### Comparing maximum atomic spin moment and degree of spin polarisation near the Fermi level across crystals of space group Cmcm

We used VASP with PBEsol to calculate the maximum atomic spin moment and degree of spin polarisation near the Fermi level of 9 crystals of space group Cmcm. The table shows what came out. The mean atomic mass in the table is not a calculated result, since it follows directly from the formula.

```
crystal  max. spin moment of an atom (μB)  degree of spin polarisation (%)  mean atomic mass (u)
TiCrB3                                1.1                               42                 26.46
ScCrGe2                               1.6                                7                 60.55
LuCrGe2                               1.8                                9                 93.06
SrCoSeO                               2.0                               39                 60.38
FeCo2                                 2.4                               43                 57.90
YCrGe2                                2.5                                4                 71.54
LaCrGe2                               2.9                               14                 84.04
CrHSe2                                2.9                               99                 52.74
MnHSe2                                3.1                               30                 53.47
```

In general, the degree of spin polarisation near the Fermi level goes down as the mean atomic mass goes up, although not in every case. One case that goes against this is LuCrGe2 compared with YCrGe2. With a mean atomic mass of 93.06 u against 71.54 u, LuCrGe2 has the higher mean atomic mass, but its degree of spin polarisation near the Fermi level of 9 % is higher than the 4 % of YCrGe2. LaCrGe2 and ScCrGe2 also break the pattern: LaCrGe2 has the higher mean atomic mass (84.04 u against 60.55 u), yet its degree of spin polarisation near the Fermi level of 14 % is higher than the 7 % of ScCrGe2. In ScCrGe2 7 %, YCrGe2 4 %, LaCrGe2 14 %, only one element is replaced, each time by the one below it in the same group, yet the degree of spin polarisation near the Fermi level shows no steady trend.